## Change in volume per atom, density of states near the Fermi level and distance to the site's neighbours of point defects in crystals that contain carbon

Below are change in volume per atom, density of states near the Fermi level and distance to the site's neighbours of 7 point defects in crystals that contain carbon. All values were calculated with PBE using VASP 6.6.1.

```
crystal  crystal structure                     defect  change in volume (%)  DOS within 0.4 eV of the Fermi level (states/eV per atom)  mean distance to neighbours (Å)
Ba3C              P6_3/mcm                   16.7% Zr                −11.18                                                        1.0                           2.0835
ZrNbCN              P4/mmm                      25% V                 −3.99                                                        0.4                           2.1827
HfTaAlC              P-3m1  N-doped, cell of 32 atoms                 −0.38                                                        0.3                           2.2050
Hf6TaC7               C2/m                    7.14% B                  0.72                                                        0.2                           2.3504
ZrWC                  P3m1  Y-doped, cell of 27 atoms                  1.02                                                        0.6                           2.3826
ZrTaAlC              P-3m1                   12.5% Pb                  1.13                                                        0.4                           3.1215
WMoC2                P-3m1                     25% In                  3.49                                                        0.3                           2.3343
```

Crystals with a larger change in volume per atom mostly have a larger distance to the site's neighbours as well. Compare WMoC2 with 25% In with Y-doped ZrWC: change in volume per atom 3.49 % and 1.02 %, distance to the site's neighbours 2.3343 Å and 2.3826 Å. Here the larger change in volume per atom comes with the smaller distance to the site's neighbours.